Calculations with PET-OMat-S in UPET gave the shear modulus, volume per atom, maximum zone-centre phonon frequency without LO shift and formation energy listed here for 12 crystals that contain germanium.

| crystal | structure | shear modulus (GPa) | volume per atom (Å³) | max. phonon at Γ, no LO shift (cm⁻¹) | formation energy (eV/atom) |
|---|---|---|---|---|---|
| HgGeB2C | Pmn2_1 | 36.55 | 14.9 | 989.81 | 0.52 |
| Mg2SiGeN4 | P2_1 | 95.68 | 11.4 | 877.94 | -0.93 |
| NbSi2Ge2C | Imm2 | 36.04 | 17.9 | 784.22 | 0.27 |
| SiGePb2 | C2/m | 4.20 | 29.5 | 479.06 | 0.26 |
| AlGeP | P3m1 | 46.25 | 21.9 | 424.83 | -0.36 |
| Ti4Ni4Si3Ge | Pm | 83.72 | 13.4 | 412.12 | -0.78 |
| ZrTi3Si2Ge2 | Pm | 72.46 | 16.3 | 379.92 | -0.70 |
| SiGe4Sn | P3m1 | 36.02 | 25.2 | 366.12 | 0.06 |
| ScNbGe4 | I422 | 41.40 | 19.3 | 318.39 | -0.16 |
| HfMn6Ge2Sn4 | P6/mmm | 73.97 | 16.1 | 296.66 | -0.19 |
| Sr2Cu2SiGe | Pmm2 | 24.20 | 23.3 | 295.22 | -0.37 |
| CoMoGe2 | P2_1 | 67.89 | 14.3 | 294.31 | -0.09 |

Of all entries, Mg2SiGeN4 has the highest shear modulus (95.68 GPa) and SiGePb2 the lowest (4.20 GPa). Where the shear modulus is higher, the volume per atom is mostly smaller. AlGeP and HgGeB2C go against this tendency. The shear modulus of AlGeP is higher (46.25 GPa against 36.55 GPa), yet its volume per atom is larger: 21.9 Å³ against 14.9 Å³. The shear modulus hardly differs between NbSi2Ge2C (36.04 GPa) and SiGe4Sn (36.02 GPa), while the volume per atom does: 17.9 Å³ against 25.2 Å³. Some of these crystals exist only on paper. Calculations like these do not show whether they can be made.